## Calculated maximum gap near the Fermi level, substitution energy and change in volume per atom of antimony-doped crystals that contain germanium

Calculations with PBEsol in GPAW provided the maximum gap near the Fermi level, substitution energy and change in volume per atom of 9 antimony-doped crystals that contain germanium, which are summarized in the table below.

```
crystal  crystal structure                      defect  max. gap near the Fermi level (eV)  substitution energy (eV)  change in volume (%)
GeSe2                 Fdd2  Sb-doped, cell of 36 atoms                               0.499                     0.713                  0.57
Si11Ge5                 Pm  Sb-doped, cell of 32 atoms                               0.348                     0.852                  1.07
Si3Ge2                C2/m  Sb-doped, cell of 30 atoms                               0.309                     0.864                  1.73
Si7Ge5                  R3  Sb-doped, cell of 24 atoms                               0.226                     0.892                  2.06
Si2Ge3                 R3m  Sb-doped, cell of 30 atoms                               0.232                     0.945                  1.89
Si7Ge3                 R3m  Sb-doped, cell of 30 atoms                               0.308                     0.946                  1.19
SiGe              wurtzite  Sb-doped, cell of 36 atoms                               0.263                     0.960                  1.30
MgGeP2               I-42d  Sb-doped, cell of 32 atoms                               0.941                     1.461                  2.02
GeO2              P4_2/mnm  Sb-doped, cell of 24 atoms                               0.737                     2.317                  5.47
```

The substitution energy ranges from 0.713 eV for Sb-doped GeSe2 to 2.317 eV for Sb-doped GeO2. There is a general tendency for the change in volume per atom to be larger in crystals whose substitution energy is higher.

Not every pair follows the rule. For Sb-doped SiGe the substitution energy is 0.960 eV and for Sb-doped Si7Ge5 it is 0.892 eV, yet the change in volume per atom of Sb-doped SiGe (1.30 %) is smaller than that of Sb-doped Si7Ge5 (2.06 %). The comparison of Sb-doped Si7Ge3 with Sb-doped Si3Ge2 also runs against the tendency. Although the substitution energy of Sb-doped Si7Ge3 is higher (0.946 eV against 0.864 eV), its change in volume per atom of 1.19 % is smaller than the 1.73 % found for Sb-doped Si3Ge2. Averaged over the 6 crystals that contain silicon, the substitution energy is 0.910 eV. For the remaining crystals the average is 1.497 eV.